**Calculated Poisson's ratio, density, Young's modulus and volume per atom of crystals of two elements**

For this entry we calculated the Poisson's ratio, density, Young's modulus and volume per atom of 16 crystals of two elements, using PET-OMAD-S as implemented in UPET.

| crystal | structure | Poisson's ratio | density (g/cm³) | Young's modulus (GPa) | volume per atom (Å³) |
|---|---|---|---|---|---|
| CuPt3 | Cu3Au type | 0.358 | 19.03 | 201.18 | 14.15 |
| AlNi | P4/mmm | 0.326 | 6.06 | 162.81 | 11.73 |
| Li3Bi | P6_3/mmc | 0.183 | 4.63 | 45.50 | 20.59 |
| Ga2Se3 | R-3c | 0.396 | 5.87 | 45.16 | 21.31 |
| PdSb2 | Pa-3 | 0.339 | 8.60 | 91.48 | 22.53 |
| In3Pd2 | P-3m1 | 0.338 | 9.43 | 98.57 | 19.63 |
| Si9Ge | Imm2 | 0.258 | 2.67 | 124.17 | 20.26 |
| Ca5Bi3 | P6_3/mcm | 0.212 | 5.47 | 58.35 | 31.41 |
| Zn3Ag5 | Amm2 | 0.379 | 9.82 | 79.68 | 15.55 |
| Cu3Se2 | P4mm | 0.366 | 7.19 | 63.25 | 16.10 |
| SrB6 | Pm-3m | 0.160 | 3.48 | 269.47 | 10.39 |
| Ti2W5 | Fmmm | 0.348 | 15.35 | 205.34 | 15.69 |
| MgAu3 | Cu3Au type | 0.393 | 15.21 | 83.16 | 16.79 |
| Ge3Pb | R3m | 0.327 | 6.49 | 49.45 | 27.20 |
| LiTl | CsCl type | 0.281 | 8.80 | 41.80 | 19.93 |
| Bi4Se3 | R-3m | 0.318 | 8.61 | 44.20 | 29.55 |

The Young's modulus ranges from 41.80 GPa for LiTl up to 269.47 GPa for SrB6. Crystals with a larger volume per atom tend to have a lower Young's modulus, though this is a tendency and not a strict rule. An exception to watch for is Ca5Bi3. Its volume per atom of 31.41 Å³ is above the 19.93 Å³ of LiTl, and still its Young's modulus (58.35 GPa) is higher than that of LiTl (41.80 GPa). For Zn3Ag5 the volume per atom is 15.55 Å³ and the Young's modulus is 79.68 GPa. For Ti2W5 the volume per atom is almost the same, 15.69 Å³, but the Young's modulus is 205.34 GPa. Averaged over the 3 crystals that contain bismuth, the Young's modulus is 49.35 GPa, compared with 116.58 GPa for the remaining ones.